Crystals of three elements, calculated density and Fermi velocity

The table lists the density and Fermi velocity of 13 crystals of three elements. All values were calculated with PBEsol in GPAW.

| crystal | structure | density (g/cm³) | mean Fermi velocity (×10⁵ m/s) |
|---|---|---|---|
| Co2NiRh | Pmm2 | 10.126 | 2.9 |
| CrCoTe2 | P-3m1 | 7.974 | 2.9 |
| Be2CoNi | Heusler | 6.570 | 4.9 |
| TaPbSe2 | P-6m2 | 9.568 | 5.0 |
| Ta2GaC | R3m | 13.142 | 5.4 |
| InPd2Ge | C222 | 9.813 | 5.8 |
| TaNbN | P3m1 | 11.981 | 6.5 |
| NiCu2Pb | Heusler | 11.451 | 6.7 |
| InPd2Sb | P4/mmm | 10.340 | 6.8 |
| SnPF | P-6m2 | 5.845 | 7.9 |
| LuMgZn2 | Heusler | 7.533 | 8.5 |
| CuAgSn2 | Pmm2 | 8.166 | 9.3 |
| ZnCd2Pd | Pmm2 | 9.836 | 9.5 |

Top of the range in density: Ta2GaC, 13.142 g/cm³. Bottom: SnPF, 5.845 g/cm³. No clear trend links the Fermi velocity to the density here. The density hardly separates InPd2Ge (9.813 g/cm³) from ZnCd2Pd (9.836 g/cm³). The Fermi velocity does, at 5.8 ×10⁵ m/s and 9.5 ×10⁵ m/s.